**Computed density, mean nearest-neighbour distance and formation energy for a set of crystals that contain copper**

I calculated the density, mean nearest-neighbour distance and formation energy of 9 crystals that contain copper with WC, using SIESTA, and the values are collected below. The mean atomic mass is taken from the formula and is not an output of the calculations.

| crystal | structure | density (g/cm³) | mean atomic mass (u) | mean nearest-neighbour distance (Å) | formation energy (eV/atom) |
|---|---|---|---|---|---|
| GaCuS2 | Ama2 | 4.39 | 49.35 | 2.259 | -0.621 |
| Cu2HgGeS4 | I-42m | 5.54 | 66.07 | 2.316 | -0.354 |
| CaCuS2 | P4/mmm | 3.61 | 41.94 | 2.450 | -1.152 |
| NiCu3As2 | P-4m2 | 8.15 | 66.53 | 2.454 | -0.013 |
| Rb2Cu3S4 | Fmmm | 3.90 | 54.42 | 2.535 | -0.541 |
| Ni3Cu3Sn2 | Pm | 9.46 | 75.52 | 2.543 | -0.070 |
| Mn3Zn4Cu | Cmmm | 8.06 | 61.23 | 2.579 | 0.012 |
| Cu7Ag2Sn2Sb | P3m1 | 9.27 | 84.98 | 2.642 | 0.110 |
| AlCuSn | Ima2 | 6.67 | 69.75 | 2.648 | -0.034 |

Most crystals with a higher density also have a higher mean atomic mass. One exception is GaCuS2: its density is higher than that of Rb2Cu3S4 (4.39 g/cm³ against 3.90 g/cm³), yet its mean atomic mass is lower (49.35 u against 54.42 u). Although the atoms of Rb2Cu3S4 are heavier than those of GaCuS2, Rb2Cu3S4 has the lower density. This is because its volume per atom is larger (23.185 Å³ against 18.663 Å³). Ni3Cu3Sn2 has the highest density in the table (9.46 g/cm³), and CaCuS2 has the lowest density (3.61 g/cm³). The 4 crystals that contain sulfur have a mean density of 4.36 g/cm³, the others one of 8.32 g/cm³.